# Computed band gap, electron affinity and ionisation energy of selected films that contain zinc

The table below lists the band gap, electron affinity and ionisation energy of 11 films that contain zinc, calculated with LDA in CP2K. Before these calculations, all structures were relaxed using PBEsol.

| crystal | crystal structure | film | band gap (eV) | electron affinity (eV) | ionisation energy (eV) |
|---|---|---|---|---|---|
| Zn4SeS3(010) | Cm | 7.7 Å | 2.5 | 3.63 | 6.12 |
| ZnS(10-10) | P6_3mc | 10.9 Å | 0.8 | 4.26 | 5.10 |
| Mg4ZnO5(010) | Immm | 6.3 Å | 2.6 | 2.59 | 5.20 |
| ZnGeN2(11-20) | R3m | 9.5 Å | 0.3 | 5.38 | 5.68 |
| MgZn2O3(110) | – | 9 Å, Mg at the surface | 0.7 | 3.79 | 4.47 |
| MgZn3O4(010) | Cm | 4.9 Å | 1.8 | 4.32 | 6.15 |
| ZnHg4Te4Se(11-20) | R3m | 4.5 Å | 1.5 | 3.74 | 5.29 |
| Zn5Te3S2(11-20) | R3m | 4.1 Å | 2.7 | 3.06 | 5.74 |
| Zn2TeS(11-20) | P3m1 | 8.1 Å | 2.0 | 3.60 | 5.57 |
| Zn2SeS(10-10) | P6_3mc | 6.7 Å | 1.7 | 3.98 | 5.67 |
| Zn5Se2S3(100) | C2 | 4.3 Å | 2.0 | 4.06 | 6.11 |

The largest band gap here is that of Zn5Te3S2(11-20), 2.7 eV, and the smallest is found for ZnGeN2(11-20), 0.3 eV. Crystals with a larger band gap tend to have a smaller electron affinity, although the trend is not perfect. MgZn3O4(010) and MgZn2O3(110) go against this tendency. The band gap is larger for MgZn3O4(010) (1.8 eV) than for MgZn2O3(110) (0.7 eV), whereas the electron affinity of MgZn3O4(010), 4.32 eV, is larger than that of MgZn2O3(110), 3.79 eV. The same is true of Zn5Se2S3(100) and ZnHg4Te4Se(11-20). With a band gap of 2.0 eV, Zn5Se2S3(100) sits above ZnHg4Te4Se(11-20) at 1.5 eV, yet the electron affinity of Zn5Se2S3(100) (4.06 eV) is larger than that of ZnHg4Te4Se(11-20) (3.74 eV).